This table covers 8 point defects in crystals that contain carbon. It shows outward shift of the neighbours and maximum shift of a host atom. Each value is a GFN1-xTB result from tblite 0.8.0.

| crystal | crystal structure | defect | mean outward shift of neighbours (Å) | max. shift of a host atom (Å) |
|---|---|---|---|---|
| SiGe4C | P3m1 | C vacancy, cell of 23 atoms | -0.849 | 0.849 |
| GeC | P-6m2 | C-on-Ge antisite, cell of 36 atoms | -0.322 | 0.335 |
| TaSi5C6 | P3m1 | Si-on-Ta antisite, cell of 48 atoms | -0.258 | 0.293 |
| Si4SnC5 | R3m | Si-on-Sn antisite, cell of 40 atoms | -0.192 | 0.239 |
| SiC | wurtzite | C vacancy, +1.5% biaxial strain in the (0001) plane, cell of 35 atoms | -0.144 | 0.205 |
| Ti2CN | R-3m | N vacancy, cell of 27 atoms | -0.011 | 0.028 |
| Ti4CN3 | P4/mmm | N-on-C antisite, cell of 32 atoms | 0.001 | 0.028 |
| Si4Ge2SnC3 | P3m1 | Si-on-C antisite (next to 3 Si and 1 Sn), cell of 30 atoms | 0.267 | 0.285 |

In most cases, the outward shift of the neighbours is smaller when the maximum shift of a host atom is larger. This is a tendency, not a law. The Si-on-C antisite in Si4Ge2SnC3 goes against this. Its maximum shift of a host atom is larger than that of the C vacancy in SiC, 0.285 Å against 0.205 Å. Yet its outward shift of the neighbours is larger: 0.267 Å against -0.144 Å. The Si-on-C antisite in Si4Ge2SnC3 has the largest outward shift of the neighbours in the table, at 0.267 Å. The C vacancy in SiGe4C has the smallest outward shift of the neighbours, at -0.849 Å.